**Lead-doped crystals: calculated distance to the site's neighbours and change in volume per atom**

Listed below are 11 lead-doped crystals, each with its distance to the site's neighbours and change in volume per atom as calculated with PBEsol in VASP.

| crystal | crystal structure | defect | mean distance to neighbours (Å) | change in volume (%) |
|---|---|---|---|---|
| Li3AlGa2O6 | C2/m | Pb-doped, cell of 48 atoms | 2.387 | 8.09 |
| Al2GaN3 | Cmc2_1 | Pb-doped, cell of 24 atoms | 2.223 | 4.99 |
| Ta2NbC3 | P-3m1 | Pb-doped, cell of 24 atoms | 2.342 | 3.39 |
| Al2InP3 | P3m1 | Pb-doped, cell of 24 atoms | 2.677 | 3.18 |
| GaB4P2N3 | R3m | Pb-doped, cell of 40 atoms | 2.141 | 3.06 |
| InAlN2 | P3m1 | Pb-doped, −0.75% biaxial strain in the (0001) plane, cell of 32 atoms | 2.211 | 1.91 |
| Sc3InN4 | P2/c | Pb-doped, cell of 32 atoms | 2.390 | 1.65 |
| AlGaInP3 | P3m1 | Pb-doped, cell of 24 atoms | 2.646 | 1.65 |
| InAs | zinc blende | Pb-doped, cell of 32 atoms | 2.774 | 1.41 |
| CuAgS | Cmcm | Pb-doped, cell of 24 atoms | 2.914 | -1.09 |
| TlBiSe2 | R-3m | Pb-doped, cell of 28 atoms | 3.033 | -1.17 |

Crystals with a larger change in volume per atom mostly have a smaller distance to the site's neighbours. An exception appears with Pb-doped Li3AlGa2O6 and Pb-doped GaB4P2N3. Although Pb-doped Li3AlGa2O6 has the larger change in volume per atom (8.09 % against 3.06 %), its distance to the site's neighbours of 2.387 Å is larger than the 2.141 Å of Pb-doped GaB4P2N3. Among the 4 crystals that contain nitrogen, the mean distance to the site's neighbours is 2.241 Å, compared with 2.682 Å for the remaining ones. With 3.033 Å, Pb-doped TlBiSe2 has the largest distance to the site's neighbours in the table, and Pb-doped GaB4P2N3 has the smallest, at 2.141 Å.